Calculations with PBEsol in the unnamed code supply the density of states near the Fermi level and maximum shift of a host atom of the 11 point defects in crystals that contain silicon gathered in the following table.

```
crystal      crystal structure                                                                  defect  DOS within 0.4 eV of the Fermi level (states/eV per atom)  max. shift of a host atom (Å)
Ni3Pd2PtSi3               Amm2                              Ni vacancy (site 1 of 2), cell of 35 atoms                                                      0.255                           0.07
NiPtSi2                 Pmc2_1                                       Pt interstitial, cell of 33 atoms                                                      0.262                           2.45
Si4GeC2                    R3m                              Si vacancy (site 6 of 8), cell of 41 atoms                                                      0.201                           0.40
Zr2HfTiSi4                  Pm                                            Ti vacancy, cell of 31 atoms                                                      0.399                           0.08
Si2GeSnC2                 P3m1                              C vacancy (next to 1 Si), cell of 23 atoms                                                      0.256                           0.11
Si5GeSnC                    Cm                                      Ge-on-C antisite, cell of 32 atoms                                                      0.162                           0.41
TaSi4C5                    R3m                               C vacancy (site 2 of 5), cell of 39 atoms                                                      0.185                           0.19
W4Si7Ge                   Amm2                     W vacancy (next to 3 Ge and 7 Si), cell of 35 atoms                                                      0.143                           0.17
RuSi                 CsCl type                                            Ru vacancy, cell of 31 atoms                                                      0.212                           0.11
BaMg2Zn2Si3              P-4m2                                     Si-on-Mg antisite, cell of 32 atoms                                                      0.221                           0.43
CaSi2                     R-3m  Ca vacancy, −1.2% biaxial strain in the (0001) plane, cell of 47 atoms                                                      0.190                           0.10
```

At the top of the range in maximum shift of a host atom stands the Pt interstitial in NiPtSi2 with 2.45 Å, while the Ni vacancy in Ni3Pd2PtSi3, with 0.07 Å, sits at the bottom. Judging from this table, the density of states near the Fermi level says little about the maximum shift of a host atom.